We calculated the Young's modulus, bulk modulus and density of 13 crystals of space group Imm2 with PET-OMat-S, using UPET, and collected the results in the table below.

```
crystal        Young's modulus (GPa)  bulk modulus (GPa)  density (g/cm³)
Cs2MnFeS4                      17.05                15.3             3.54
Cd4HgTe5                       34.17                33.7             5.86
Zn4CdTe4Se                     51.85                42.5             5.41
AlIn4B3Sb4As4                  56.57                56.5             5.40
In3SbAsP                       58.60                46.2             5.15
Al3In2AsP4                     97.85                69.7             3.62
Si2Ge7Sn                      100.10                57.8             4.68
As3N5                         157.12                81.6             5.18
TiTa2CrO8                     229.50               183.8             7.15
Al4W4BiSb3                    259.45               145.3            11.03
ZrHf2CN2                      377.90               238.4            11.14
ZrHf4C2N3                     396.16               240.9            11.94
SiGeC14                       643.60               308.4             3.92
```

A higher bulk modulus was, as a rule, accompanied by a higher Young's modulus. The tendency did not hold for AlIn4B3Sb4As4 compared with In3SbAsP: with a higher bulk modulus (56.5 GPa against 46.2 GPa), AlIn4B3Sb4As4 had a lower Young's modulus, 56.57 GPa against 58.60 GPa. Averaged over the 3 crystals that contain carbon, the Young's modulus was 472.55 GPa. The remaining crystals averaged 106.23 GPa. The calculations placed SiGeC14 at the top of the range in Young's modulus, with 643.60 GPa, and Cs2MnFeS4 at the bottom, with 17.05 GPa. These results did not indicate whether all listed crystals are accessible in practice, and some of them have been described only on paper.